### Table of band gaps for crystals that contain sodium

GPAW was used with PBE0@PBE to calculate the band gaps of the 12 crystals that contain sodium tabulated below. Before these calculations, all geometries had been optimised using PBEsol. The column giving mean atomic mass is obtained from each formula and is not an outcome of the calculations.

<table>
<tr><th>crystal</th><th>mean atomic mass (u)</th><th>band gap (eV)</th></tr>
<tr><td>NaClO4 (Cmcm)</td><td>20.41</td><td>8.48</td></tr>
<tr><td>Na4SnO4 (P-1)</td><td>30.52</td><td>4.49</td></tr>
<tr><td>Na2HfMoO6 (R3)</td><td>41.64</td><td>4.32</td></tr>
<tr><td>KNaNb2O6 (P4/mmm)</td><td>34.39</td><td>4.14</td></tr>
<tr><td>NaLaSn2O6 (P4/mmm)</td><td>49.53</td><td>4.02</td></tr>
<tr><td>NaInS2 (Pna2_1)</td><td>50.48</td><td>3.85</td></tr>
<tr><td>Na2CdSe2 (Ibam)</td><td>63.27</td><td>2.80</td></tr>
<tr><td>NaMgAs (P4/nmm)</td><td>40.74</td><td>2.31</td></tr>
<tr><td>K2NaGaAs2 (Ibam)</td><td>53.46</td><td>2.29</td></tr>
<tr><td>NaSbTe2 (R-3m)</td><td>99.99</td><td>1.77</td></tr>
<tr><td>Na9SbP2 (Immm)</td><td>32.55</td><td>1.76</td></tr>
<tr><td>Na2SnPbI6 (P4/mmm)</td><td>113.33</td><td>1.57</td></tr>
</table>

Across the set, band gap ranges from 1.57 eV for Na2SnPbI6 to 8.48 eV for NaClO4. Crystals with a higher mean atomic mass generally have a smaller band gap, although the pattern is not without exceptions. One counter-example is NaInS2, whose mean atomic mass of 50.48 u is higher than the 32.55 u of Na9SbP2. Even so, its band gap is larger, at 3.85 eV compared with 1.76 eV. Taking only the 5 crystals that contain oxygen, the mean band gap comes to 5.09 eV. The other crystals give a mean of 2.34 eV.